### The elastic constant C13 and density of crystals that contain niobium

We look at the elastic constant C13 and density of 7 crystals that contain niobium. The numbers are calculated, not measured. The method is SevenNet-l3i5, and the program is SevenNet 0.13.0. The mean atomic mass is not a calculated result. It follows directly from the formula. Not every crystal in this list is known to be makeable. Calculations of this kind do not settle that. A few exist only on paper.

\begin{tabular}{lrrrr}
\hline
crystal & structure & mean atomic mass (u) & C13 (GPa) & density (g/cm³) \\
\hline
Cs4NbPtF12 & P-3m1 & 58 & 6.94 & 4.4 \\
NbMoSi3C5 & P3m1 & 33 & 126.92 & 4.8 \\
Hf3NbS8 & I-42m & 74 & 58.94 & 6.0 \\
Sr2NbPbO6 & P4/mmm & 57 & 37.35 & 6.2 \\
LaScTaNbO8 & I-4 & 49 & 83.88 & 6.3 \\
NbVCo3Cu3 & P-4m2 & 64 & 172.70 & 8.8 \\
Hf2NbO6 & P-3m1 & 61 & 217.57 & 9.3 \\
\hline
\end{tabular}

Hf2NbO6 has the highest elastic constant C13 here, 217.57 GPa. Cs4NbPtF12 has the lowest, 6.94 GPa. A higher density usually means a higher elastic constant C13 in this table. The link is a tendency, not an exact one. Sr2NbPbO6 and NbMoSi3C5 do not fit the tendency. Sr2NbPbO6 has a higher density (6.2 g/cm³, against 4.8 g/cm³ for NbMoSi3C5). Its elastic constant C13 is lower all the same (37.35 GPa, against 126.92 GPa).